For 14 crystals that contain oxygen, the table reports the band gaps on the k-point mesh. These are calculated values: VASP was used with r2SCAN throughout. The crystal structures had been relaxed with PBE+U before these calculations were made. Gaps under 0.1 eV are given as zero. The column with the mean atomic mass is derived from the formula of each crystal rather than calculated.

```
crystal      structure  mean atomic mass (u)  gap on the k-point mesh (eV)
RbK3V2O6      P6_3/mcm                 33.39                          0.00
Mn2Ag4O5          Fddd                 56.49                          0.00
KVCrO5          Pmn2_1                 27.75                          0.00
SrLa2FeO5       I4/mcm                 55.70                          0.14
MnCuP2O7          P2_1                 26.58                          0.17
CsTa3Co2O10     P4/mmm                 59.60                          0.27
Ca2CrCoO5           Cc                 30.12                          0.49
Li2FeAs2O7         P-1                 27.63                          0.67
V2Zn2Hg2O9       P-3c1                 51.85                          0.69
V2GeO5          Cmc2_1                 31.81                          1.27
Ta2Co3O8           P-1                 51.28                          1.49
Ba2ScVO6         Fm-3m                 46.66                          1.55
LiMnGe2O6         C222                 30.31                          1.69
Rb3NaV2O7       C222_1                 37.94                          3.79
```

There is no clear connection between the band gap on the k-point mesh and the mean atomic mass among these crystals.